# Nickel vacancies in crystals that contain nickel: outward shift of the neighbours and maximum shift of a host atom

The table below gives the outward shift of the neighbours and maximum shift of a host atom of 11 nickel vacancies in crystals that contain nickel, calculated with SevenNet-0 in SevenNet 0.13.0.

\begin{tabular}{lrrrr}
\hline
crystal & crystal structure & defect & mean outward shift of neighbours (Å) & max. shift of a host atom (Å) \\
\hline
CoNiSi4 & P4/mmm & Ni vacancy, cell of 23 atoms & -0.08 & 0.08 \\
Al4Ni & R-3m & Ni vacancy, cell of 34 atoms & -0.22 & 0.24 \\
CaAl2Ni3 & P6/mmm & Ni vacancy, cell of 35 atoms & 0.02 & 0.12 \\
NiF2 & rutile & Ni vacancy, cell of 23 atoms & 0.14 & 0.18 \\
LiAl2Ni & Heusler & Ni vacancy, cell of 31 atoms & -0.01 & 0.03 \\
NiSb2 & Pnnm & Ni vacancy, cell of 23 atoms & -0.07 & 0.14 \\
NiSb2O4 & P4\_2/mbc & Ni vacancy, cell of 27 atoms & 0.24 & 0.74 \\
In2Ni9Sb & P4/mmm & Ni vacancy (site 4 of 4), cell of 47 atoms & -0.02 & 0.12 \\
Ni3S4 & Fd-3m & Ni vacancy (4-fold site), cell of 27 atoms & 0.03 & 0.04 \\
Al2NiRu & P4/mmm & Ni vacancy, −3\% biaxial strain in the (001) plane, cell of 31 atoms & -0.03 & 0.04 \\
Ni & fcc & Ni vacancy, cell of 26 atoms & -0.02 & 0.02 \\
\hline
\end{tabular}

At 0.24 Å, the outward shift of the neighbours of the Ni vacancy in NiSb2O4 is the largest in the table. The outward shift of the neighbours of the Ni vacancy in Al4Ni, at −0.22 Å, is the smallest. Within this set of crystals, the outward shift of the neighbours cannot be read off from the maximum shift of a host atom.